Table entries give the electron affinity, band gap and ionisation energy for 11 films that contain hydrogen. These values come from HSE06@PBE calculations carried out in GPAW. The structures were not relaxed at the level used here. They were relaxed beforehand with PBE.

```
crystal	crystal structure	film	electron affinity (eV)	band gap (eV)	ionisation energy (eV)
Cs2HF(11-20)	R-3m	6.6 Å	0.73	3.1	3.82
CaGaGeH(11-20)	P3m1	4.2 Å	3.18	1.0	4.19
Rb5H4Cl(001)	I4/mmm	6.2 Å	0.67	3.7	4.33
Cs3HBr2(11-20)	P-6m2	4.9 Å	1.03	3.6	4.60
Na4H3F(110)	P4/mmm	7.2 Å	0.72	4.3	5.06
Si4H(111)	–	13 Å, H-capped, H at the surface	3.48	1.6	5.10
CaMgH4(001)	P2_1/m	12.0 Å	1.62	3.9	5.48
CaH2(100)	Pnma	11.8 Å	1.66	4.3	5.94
MgH2(001)	rutile	6.0 Å	1.76	4.6	6.38
AlH3(010)	Pnnm	3.7 Å	2.54	4.4	6.97
LiHF2(11-20)	R-3m	7.6 Å	1.03	9.5	10.51
```

The band gap ranges from 1.0 eV for CaGaGeH(11-20) to 9.5 eV for LiHF2(11-20). A larger band gap usually goes together with a higher ionisation energy in this table. Rb5H4Cl(001) and Si4H(111) run against this tendency. Rb5H4Cl(001) has the larger band gap (3.7 eV against 1.6 eV), yet its ionisation energy is lower (4.33 eV against 5.10 eV). Among the 3 entries that contain fluorine, the mean band gap is 5.6 eV. Among the other entries, it is 3.4 eV.